### Films that contain magnesium: computed band gap, electron affinity and ionisation energy

Below you will find band gap, electron affinity and ionisation energy of 8 films that contain magnesium. The numbers come from HSE06+D3(BJ) calculations run in VASP 6.6.1. We did not relax the structures in this step. That had already been done with PBEsol.

```
crystal         crystal structure                     film  band gap (eV)  electron affinity (eV)  ionisation energy (eV)
MgSnO2(010)                P2_1/m                    5.3 Å           2.28                     2.8                    5.04
MgZn3SeS3(010)                 Cm                    9.7 Å           3.73                     3.0                    6.78
MgGeN2(11-20)                P3m1                    9.6 Å           1.97                     3.6                    5.62
Mg4TeSe3(010)                  Cm                   10.8 Å           3.49                     3.1                    6.62
MgF2(001)                  rutile                   10.7 Å           8.05                     1.5                    9.54
Mg2Ge(111)           antifluorite                   14.7 Å           0.85                     2.6                    3.49
MgZn2O3(10-10)                  –  10 Å, Zn at the surface           1.06                     5.0                    6.01
MgO(11-20)               wurtzite                    9.9 Å           4.64                     2.1                    6.79
```

In most cases a larger band gap goes along with a higher ionisation energy. MgSnO2(010) goes against this: its band gap is larger than that of MgZn2O3(10-10) (2.28 eV against 1.06 eV), yet its ionisation energy is lower (5.04 eV against 6.01 eV).